Calculated values of surface energy and mean nearest-neighbour distance are reported here for 16 films with (100) faces. They were obtained with UPET 0.3.1 at the PET-OMat-S level.

<table>
<tr><th>crystal</th><th>crystal structure</th><th>film</th><th>surface energy (J/m²)</th><th>mean nearest-neighbour distance (Å)</th></tr>
<tr><td>WMo5(100)</td><td>P2/m</td><td>5.4 Å</td><td>2.931</td><td>2.5221</td></tr>
<tr><td>BaLi2Ga2(100)</td><td>I4/mmm</td><td>7.4 Å</td><td>0.526</td><td>2.7250</td></tr>
<tr><td>ZnAl4Pd(100)</td><td>I422</td><td>6.2 Å</td><td>0.924</td><td>2.5465</td></tr>
<tr><td>Si2C(100)</td><td>Imm2</td><td>6.4 Å</td><td>1.645</td><td>1.9160</td></tr>
<tr><td>WSiGe(100)</td><td>Cmcm</td><td>9.2 Å</td><td>1.703</td><td>2.5716</td></tr>
<tr><td>NiRuSi2(100)</td><td>P2_1</td><td>9.1 Å</td><td>2.293</td><td>2.3422</td></tr>
<tr><td>TiAl2(100)</td><td>Cmmm</td><td>11.8 Å</td><td>1.714</td><td>2.7380</td></tr>
<tr><td>NiRuSiSn(100)</td><td>Pmn2_1</td><td>7.4 Å</td><td>1.622</td><td>2.3608</td></tr>
<tr><td>BaNi2AsP(100)</td><td>I4mm</td><td>4.0 Å</td><td>0.604</td><td>2.3878</td></tr>
<tr><td>SrZnPF(100)</td><td>P4/nmm</td><td>8.1 Å</td><td>0.664</td><td>2.4017</td></tr>
<tr><td>TiNiSi(100)</td><td>Pnma</td><td>12.2 Å</td><td>2.508</td><td>2.3776</td></tr>
<tr><td>Ni4ReMo(100)</td><td>C2/m</td><td>3.8 Å</td><td>2.470</td><td>2.5193</td></tr>
<tr><td>Ti3Cr2N5(100)</td><td>C2/m</td><td>12.6 Å</td><td>2.003</td><td>1.9943</td></tr>
<tr><td>GaInAs2(100)</td><td>Pmn2_1</td><td>4.1 Å</td><td>0.359</td><td>2.4866</td></tr>
<tr><td>Nb3Ga2(100)</td><td>P4/mbm</td><td>3.5 Å</td><td>2.286</td><td>2.7157</td></tr>
<tr><td>ZrPtGe2(100)</td><td>Pmn2_1</td><td>8.1 Å</td><td>1.129</td><td>2.6112</td></tr>
</table>

The data do not reveal any clear connection between the mean nearest-neighbour distance and the surface energy.